Listed below are 12 films that contain titanium, each with its mean nearest-neighbour distance and surface energy as calculated with SevenNet-0 in SevenNet.

```json
[
  {"crystal": "TiNbO4(100)", "crystal structure": "I-4m2", "film": "3.9 Å", "mean nearest-neighbour distance (Å)": 1.912, "surface energy (J/m²)": 0.58},
  {"crystal": "TiAu4(110)", "crystal structure": "I4/m", "film": "4.6 Å", "mean nearest-neighbour distance (Å)": 2.723, "surface energy (J/m²)": 0.67},
  {"crystal": "KLaTi2O6(100)", "crystal structure": "I-42m", "film": "8.3 Å", "mean nearest-neighbour distance (Å)": 2.018, "surface energy (J/m²)": 0.78},
  {"crystal": "TiO2(001)", "crystal structure": "Pbcn", "film": "7.3 Å", "mean nearest-neighbour distance (Å)": 1.859, "surface energy (J/m²)": 1.02},
  {"crystal": "TiAg(100)", "crystal structure": "P4/nmm", "film": "7.3 Å", "mean nearest-neighbour distance (Å)": 2.780, "surface energy (J/m²)": 1.43},
  {"crystal": "TiNbSi4(010)", "crystal structure": "Amm2", "film": "7.0 Å", "mean nearest-neighbour distance (Å)": 2.498, "surface energy (J/m²)": 1.59},
  {"crystal": "ZrTiSi4(010)", "crystal structure": "Amm2", "film": "7.1 Å", "mean nearest-neighbour distance (Å)": 2.535, "surface energy (J/m²)": 1.60},
  {"crystal": "Ti2MoGe2(100)", "crystal structure": "P4/mbm", "film": "13.2 Å", "mean nearest-neighbour distance (Å)": 2.587, "surface energy (J/m²)": 1.96},
  {"crystal": "TiWC2(11-20)", "crystal structure": "P-6m2", "film": "3.6 Å", "mean nearest-neighbour distance (Å)": 2.007, "surface energy (J/m²)": 2.02},
  {"crystal": "ZrHfTiN3(11-20)", "crystal structure": "P3m1", "film": "6.3 Å", "mean nearest-neighbour distance (Å)": 2.059, "surface energy (J/m²)": 2.16},
  {"crystal": "Hf2TiCN2(11-20)", "crystal structure": "P3m1", "film": "4.7 Å", "mean nearest-neighbour distance (Å)": 2.135, "surface energy (J/m²)": 2.70},
  {"crystal": "TiMoC(11-20)", "crystal structure": "P3m1", "film": "4.5 Å", "mean nearest-neighbour distance (Å)": 2.053, "surface energy (J/m²)": 2.76}
]
```

Across these crystals, the surface energy does not follow the mean nearest-neighbour distance in any evident way. Between TiNbO4(100) and TiMoC(11-20) lies the full spread in surface energy, from 0.58 J/m² to 2.76 J/m². Among the 3 crystals that contain carbon, the mean surface energy is 2.49 J/m², compared with 1.31 J/m² for the remaining ones. For KLaTi2O6(100) and TiWC2(11-20), the mean nearest-neighbour distance is close (2.018 Å and 2.007 Å), whereas the surface energy is not (0.78 J/m² and 2.02 J/m²).